# Comparing density of states near the Fermi level and substitution energy across point defects in crystals that contain carbon

This table gives calculated density of states near the Fermi level and substitution energy for 10 point defects in crystals that contain carbon. All values come from r2SCAN calculations that we run in the unnamed code.

| crystal | crystal structure | defect | DOS within 0.4 eV of the Fermi level (states/eV per atom) | substitution energy (eV) |
|---|---|---|---|---|
| Ti10Ga6C | P-31m | Zn-doped, cell of 51 atoms | 0.861 | 1.050 |
| Cr23C6 | Fm-3m | Fe-doped, cell of 29 atoms | 0.757 | −0.373 |
| Nb2GaC | P6_3/mmc | Sn-doped, cell of 32 atoms | 0.399 | 0.481 |
| Ta4NbC4 | I4/m | S-doped, cell of 36 atoms | 0.338 | 1.659 |
| Zr2Ta5C7 | C2/m | V-doped, cell of 28 atoms | 0.315 | 0.859 |
| Zr2InC | P6_3/mmc | Sn-doped, cell of 32 atoms | 0.282 | −0.421 |
| Hf2CN | P-3m1 | Zr-doped, cell of 36 atoms | 0.271 | 0.028 |
| YB2C2 | P4/mbm | Sc-doped, cell of 40 atoms | 0.170 | 0.557 |
| Si6GeC5 | Cm | S-doped, cell of 36 atoms | 0.116 | 1.354 |
| Si4Ge3SnC2 | Cm | P-doped, cell of 30 atoms | 0.094 | −0.177 |

For this set of crystals, knowing the substitution energy tells us little about the density of states near the Fermi level.

The defect energies assume neutral defects and atoms exchanged with the pure elements.